## Surface energy and work function in a set of films that contain ruthenium

The table lists the surface energy and work function of 8 films that contain ruthenium, calculated with r2SCAN in the unnamed code.

```
crystal         crystal structure    film  surface energy (J/m²)  work function (eV)
RuB2(100)                    Pmmn  14.2 Å                   2.70                5.04
Al3CoRhRu(010)               Amm2   6.2 Å                   2.46                4.77
VRu(110)                CsCl type   4.2 Å                   2.43                4.71
Rh2Ru5(100)                  C2/m  13.2 Å                   2.87                4.70
RuSi(001)                   P2_13  11.7 Å                   2.28                4.59
ThRu2Ge2(100)              I4/mmm   6.4 Å                   2.04                4.13
SrRu2As2(100)              I4/mmm   8.3 Å                   1.50                4.07
LaRu2As2(100)              I4/mmm   4.2 Å                   1.32                3.93
```

The work function and the surface energy tend to rise together: a larger work function usually goes with a higher surface energy. The tendency does not hold for Al3CoRhRu(010) and Rh2Ru5(100). Although the work function of Al3CoRhRu(010) is larger (4.77 eV against 4.70 eV), its surface energy is lower (2.46 J/m² against 2.87 J/m²). The work function ranges from 3.93 eV for LaRu2As2(100) to 5.04 eV for RuB2(100).